Ran 15 crystals that contain lead in VASP 6.6.1 with PBE. The table lists the resulting formation energy, mean nearest-neighbour distance, density and density of states near the Fermi level.

<table>
<tr><th>crystal</th><th>structure</th><th>formation energy (eV/atom)</th><th>mean nearest-neighbour distance (Å)</th><th>density (g/cm³)</th><th>DOS within 0.2 eV of the Fermi level (states/eV per atom)</th></tr>
<tr><td>SiSn2Pb</td><td>Pmm2</td><td>0.225</td><td>2.752</td><td>5.777</td><td>0.125</td></tr>
<tr><td>SnPb3</td><td>P-4m2</td><td>0.207</td><td>3.000</td><td>7.296</td><td>0.260</td></tr>
<tr><td>Ge2SnPb</td><td>R3m</td><td>0.147</td><td>2.718</td><td>6.170</td><td>0.128</td></tr>
<tr><td>Si4Ge5Pb</td><td>R3m</td><td>0.139</td><td>2.463</td><td>4.734</td><td>0.125</td></tr>
<tr><td>MgPbB4C4</td><td>P2/m</td><td>0.072</td><td>1.783</td><td>4.806</td><td>0.113</td></tr>
<tr><td>Pt5PbSb</td><td>P4/mmm</td><td>-0.081</td><td>2.836</td><td>16.416</td><td>0.684</td></tr>
<tr><td>InPbTe2</td><td>R-3m</td><td>-0.321</td><td>3.190</td><td>7.221</td><td>0.515</td></tr>
<tr><td>PdPtPbSb</td><td>P3m1</td><td>-0.339</td><td>2.778</td><td>11.882</td><td>0.480</td></tr>
<tr><td>LaInPb</td><td>I4_1md</td><td>-0.348</td><td>3.090</td><td>7.830</td><td>0.624</td></tr>
<tr><td>ZnCu2PbS4</td><td>I-4</td><td>-0.363</td><td>2.358</td><td>5.138</td><td>0.342</td></tr>
<tr><td>LaNi2SiPb</td><td>I4mm</td><td>-0.483</td><td>2.536</td><td>8.370</td><td>0.800</td></tr>
<tr><td>CaCu2PbSe4</td><td>P4/mmm</td><td>-0.549</td><td>2.639</td><td>5.960</td><td>0.322</td></tr>
<tr><td>LiLaPbP2</td><td>Pmmm</td><td>-0.725</td><td>2.703</td><td>6.214</td><td>0.297</td></tr>
<tr><td>NbFePb2O6</td><td>P4/mmm</td><td>-1.709</td><td>2.131</td><td>8.391</td><td>0.268</td></tr>
<tr><td>LaSn2PbO6</td><td>R32</td><td>-1.856</td><td>2.218</td><td>7.649</td><td>0.137</td></tr>
</table>

Density of states near the Fermi level runs from 0.113 states/eV per atom for MgPbB4C4 up to 0.800 states/eV per atom for LaNi2SiPb. Crystals with a higher density mostly have a higher density of states near the Fermi level too. Not without exceptions. NbFePb2O6 and InPbTe2 go against this. Density: 8.391 g/cm³ for NbFePb2O6, 7.221 g/cm³ for InPbTe2. Density of states near the Fermi level: 0.268 states/eV per atom for NbFePb2O6, 0.515 states/eV per atom for InPbTe2. So NbFePb2O6 has the higher density but the lower density of states near the Fermi level.